### Calculated maximum zone-centre phonon frequency without LO shift, volume per atom, formation energy and minimum optical phonon frequency of crystals that contain oxygen

Listed in the table are the maximum zone-centre phonon frequency without LO shift, volume per atom, formation energy and minimum optical phonon frequency of 6 crystals that contain oxygen, computed with MACE-MPA-0 using the MACE 0.3.16 code.

| crystal | max. phonon at Γ, no LO shift (cm⁻¹) | volume per atom (Å³) | formation energy (eV/atom) | min. optical phonon at Γ (cm⁻¹) |
|---|---|---|---|---|
| BaSr2Zr3O9 (P4/mmm) | 792 | 15.0 | -3.3612 | -71.20 |
| CaLa2SiO6 (R-3) | 677 | 12.6 | -3.2810 | 89.85 |
| Y2ScAu3O6 (C2/m) | 604 | 16.2 | -2.3296 | 44.89 |
| Zr2SnPb3O9 (Cmmm) | 758 | 14.6 | -2.2026 | -129.87 |
| SnPbBi2O6 (R32) | 557 | 17.5 | -1.2585 | -115.57 |
| GaInCd4O6 (P2/m) | 420 | 13.6 | -1.1743 | -194.24 |

GaInCd4O6 stands out with the highest formation energy in the table (-1.1743 eV/atom), while the lowest formation energy belongs to BaSr2Zr3O9 (-3.3612 eV/atom). The formation energy runs against the maximum zone-centre phonon frequency without LO shift here. In most pairs of crystals, the one with the higher maximum zone-centre phonon frequency without LO shift has the lower formation energy. One exception is worth pointing out: Zr2SnPb3O9 has a higher maximum zone-centre phonon frequency without LO shift than CaLa2SiO6 (758 cm⁻¹ against 677 cm⁻¹), but its formation energy is higher, -2.2026 eV/atom compared with -3.2810 eV/atom.

The phonon frequencies in the table include negative values. By convention these represent imaginary frequencies, which indicate that this form of the structure is not stable.